We calculated formation energy, volume per atom, net spin moment per atom and lattice parameter c for 7 crystals of space group Pnma that contain iridium with PBE+U, using VASP, and put the results in the table below.

| crystal | formation energy (eV/atom) | volume per atom (Å³) | net moment per atom (μB) | c (Å) |
|---|---|---|---|---|
| EuInIr | −0.41 | 23.65 | 2.346 | 8.50 |
| LiEuIr | −0.09 | 20.56 | 2.314 | 8.19 |
| GdIrSn | −0.78 | 21.97 | 2.386 | 8.09 |
| GdIrGe | −0.86 | 19.44 | 0.000 | 7.61 |
| EuIrGe | −0.56 | 20.53 | 2.362 | 7.27 |
| GdIrC2 | 0.09 | 12.64 | 1.750 | 6.95 |
| GdIr2Si | −0.82 | 17.25 | 1.754 | 5.52 |

EuInIr has the largest lattice parameter c here, 8.50 Å. At the other end is GdIr2Si, with 5.52 Å. There's a general trend here: the larger the lattice parameter c, the larger the volume per atom, more or less. LiEuIr and GdIrSn don't follow the trend. The lattice parameter c of LiEuIr is 8.19 Å, that of GdIrSn 8.09 Å, yet LiEuIr has the smaller volume per atom: 20.56 Å³ against 21.97 Å³. Averaged over the 4 crystals that contain gadolinium, lattice parameter c comes to 7.04 Å. For all the others it's 7.99 Å.